# Crystals of space group P2_1: formation energy, volume per atom and bulk modulus

Listed below are 13 crystals of space group P2_1 with their formation energy, volume per atom and bulk modulus, as obtained from PET-OMat-S calculations in UPET 0.3.1.

```
crystal   formation energy (eV/atom)  volume per atom (Å³)  bulk modulus (GPa)
Pd2Sb2PI                       -0.22                22.795                  78
Ga3AsPN                        -0.32                18.032                  88
PdPtSiGe                       -0.41                16.512                  95
NbMnGe2                        -0.19                15.896                 126
Ru2TeSe3                       -0.36                19.134                 131
FeMoGe2                        -0.05                14.456                 147
Al2NiPt                        -0.84                13.670                 165
CoReGe2                         0.00                14.082                 169
CoNiSiGe                       -0.33                11.951                 170
VCrSi2                         -0.36                12.723                 175
Ru2SiGe                        -0.42                13.955                 179
CrMoSi2                        -0.29                13.399                 185
Re2SiGe                        -0.06                14.505                 215
```

Where the volume per atom is larger, the bulk modulus is mostly lower. The tendency does not hold in every case. Compare Re2SiGe and Al2NiPt: the former has the larger volume per atom (14.505 Å³ against 13.670 Å³), but its bulk modulus is higher (215 GPa against 165 GPa). The comparison of Ru2TeSe3 with PdPtSiGe is also not in line with the tendency: Ru2TeSe3 has the larger volume per atom of the two (19.134 Å³ for Ru2TeSe3, 16.512 Å³ for PdPtSiGe), and nevertheless its bulk modulus is higher (131 GPa for Ru2TeSe3, 95 GPa for PdPtSiGe). For the 6 entries that contain silicon, the mean volume per atom is 13.841 Å³, compared with 16.866 Å³ for all other entries. The largest volume per atom in the table belongs to Pd2Sb2PI (22.795 Å³), the smallest volume per atom to CoNiSiGe (11.951 Å³). FeMoGe2 and Re2SiGe have nearly the same volume per atom (14.456 Å³ and 14.505 Å³), but their bulk modulus differs clearly: 147 GPa and 215 GPa.